# Table of minimum direct gaps for crystals of four elements

For 10 crystals of four elements, the minimum direct gaps were calculated with optB88-vdW using VASP 6.6.1, and the results are collected in the table below. Before these calculations, all structures had been relaxed with PBEsol. The mean atomic mass is derived from the formula alone and is included for reference.

```
crystal	structure	minimum direct gap (eV)	mean atomic mass (u)
Al2SiGeO7	Cm	3.751	24
ScInSi2O7	C2	3.664	30
KInPI	R3m	1.145	78
BaPIO2	Cmcm	2.090	65
In2SiGeO7	Cm	2.614	40
Sr2ZrHfO6	Pmna	3.798	54
TaNbAs2O8	Pm	2.069	46
Ga2SiGeO7	Cm	2.840	32
Tl2Ge2I3Br3	Cm	0.678	117
BaZr2PbO6	P4/mmm	3.538	62
```

Sr2ZrHfO6 tops the table for minimum direct gap with 3.798 eV, while Tl2Ge2I3Br3 comes last with 0.678 eV. There is a broad tendency for a larger minimum direct gap to go with a lower mean atomic mass. Compare Sr2ZrHfO6 with Ga2SiGeO7: the former has the larger minimum direct gap, at 3.798 eV against 2.840 eV, but its mean atomic mass of 54 u is higher than the 32 u of Ga2SiGeO7. The comparison of BaZr2PbO6 with In2SiGeO7 also runs counter to the trend. With 3.538 eV, BaZr2PbO6 has the larger minimum direct gap (the value for In2SiGeO7 is 2.614 eV), but its mean atomic mass of 62 u is higher than the 40 u obtained for In2SiGeO7. The mean minimum direct gap is 1.304 eV among the 3 crystals that contain iodine and 3.182 eV among the rest. Along Al2SiGeO7 3.751 eV, Ga2SiGeO7 2.840 eV, In2SiGeO7 2.614 eV, one element moves down its group and the minimum direct gap falls at each step.